Listed below are 6 crystals of four elements, each with its onset of strong absorption and refractive index at 589 nm as calculated with SCAN+rVV10 in VASP. Structural relaxation preceded these calculations and was done with r2SCAN.

| crystal | structure | onset of absorption above 10 per μm (eV) | refractive index at 589 nm |
|---|---|---|---|
| CaAu2SiS4 | I222 | 2.962 | 2.816 |
| CuSeCN | P6_3mc | 3.396 | 2.460 |
| CuCNO | P6_3mc | 3.388 | 2.164 |
| CuCSN | P6_3mc | 3.295 | 2.440 |
| CuTeCN | P6_3mc | 2.969 | 2.572 |
| CaAg2SiS4 | I222 | 2.856 | 2.771 |

Between CuCNO and CaAu2SiS4 lies the full spread in refractive index at 589 nm, from 2.164 to 2.816. A higher refractive index at 589 nm is, for the most part, accompanied by a lower onset of strong absorption. For CaAu2SiS4, the refractive index at 589 nm of 2.816 exceeds the 2.771 of CaAg2SiS4, yet its onset of strong absorption is higher, 2.962 eV against 2.856 eV, contrary to the trend. These calculations leave open whether all of the crystals can be made. Some of them exist only on paper.